# Computed maximum gap near the Fermi level, outward shift of the neighbours and maximum shift of a host atom for oxygen vacancies in crystals that contain oxygen

We calculated the maximum gap near the Fermi level, outward shift of the neighbours and maximum shift of a host atom of 6 oxygen vacancies in crystals that contain oxygen with r2SCAN in the unnamed plane-wave code, and the results are listed below.

```
crystal    crystal structure                                     defect  max. gap near the Fermi level (eV)  mean outward shift of neighbours (Å)  max. shift of a host atom (Å)
Al5HO8                P6_3mc  O vacancy (site 3 of 4), cell of 27 atoms                                3.37                                -0.043                           0.06
In2SiGeO7                 Cm  O vacancy (site 4 of 5), cell of 32 atoms                                2.03                                -0.142                           0.22
MgZn4O5                  R3m  O vacancy (site 2 of 5), cell of 29 atoms                                1.03                                -0.071                           0.29
PbSO3                 P2_1/m  O vacancy (site 1 of 2), cell of 39 atoms                                2.57                                -0.153                           0.17
La5YO9                    Cm  O vacancy (site 4 of 9), cell of 44 atoms                                3.46                                 0.091                           0.14
NbAlO4                  C2/m  O vacancy (site 1 of 4), cell of 35 atoms                                2.61                                -0.023                           0.14
```

The maximum gap near the Fermi level ranges from 1.03 eV for the O vacancy in MgZn4O5 up to 3.46 eV for the O vacancy in La5YO9. If you sort the crystals by maximum shift of a host atom, the maximum gap near the Fermi level generally falls as you go, if not at every single step. The O vacancy in La5YO9 goes against this: its maximum shift of a host atom is larger than that of the O vacancy in Al5HO8 (0.14 Å against 0.06 Å), yet its maximum gap near the Fermi level is larger (3.46 eV against 3.37 eV).